The table lists maximum atomic spin moment, degree of spin polarisation near the Fermi level and density of states near the Fermi level for 10 crystals that contain iron. All values were calculated with WC in FLEUR. The calculations use structures relaxed beforehand with PBE.

| crystal | structure | max. spin moment of an atom (μB) | degree of spin polarisation (%) | DOS within 0.2 eV of the Fermi level (states/eV per atom) |
|---|---|---|---|---|
| Fe3Pd | Cu3Au type | 2.760 | 72 | 1.16 |
| GaFe2Co | Heusler | 2.191 | 58 | 1.14 |
| FeCo3 | Cu3Au type | 2.599 | 64 | 1.06 |
| Fe4Co3Ni | P4/mmm | 2.781 | 72 | 1.06 |
| FeCoNi2B2 | Fmm2 | 1.982 | 38 | 0.93 |
| Fe2Ni | I4/mmm | 2.524 | 31 | 0.82 |
| ZrFe2 | cubic Laves | 1.819 | 14 | 0.81 |
| Fe2Co3Ni2Pd | Pmm2 | 2.843 | 58 | 0.79 |
| ZnGaFe6 | P2/m | 2.430 | 9 | 0.70 |
| Zr2FeB2 | P4/mbm | 0.445 | 1 | 0.38 |

Maximum atomic spin moment ranges from 0.445 μB for Zr2FeB2 to 2.843 μB for Fe2Co3Ni2Pd. There is a tendency here. Crystals with a higher degree of spin polarisation near the Fermi level usually have a larger maximum atomic spin moment. Compare Fe3Pd with Fe2Co3Ni2Pd. Fe3Pd has the higher degree of spin polarisation near the Fermi level (72 % against 58 %), but its maximum atomic spin moment is smaller (2.760 μB against 2.843 μB).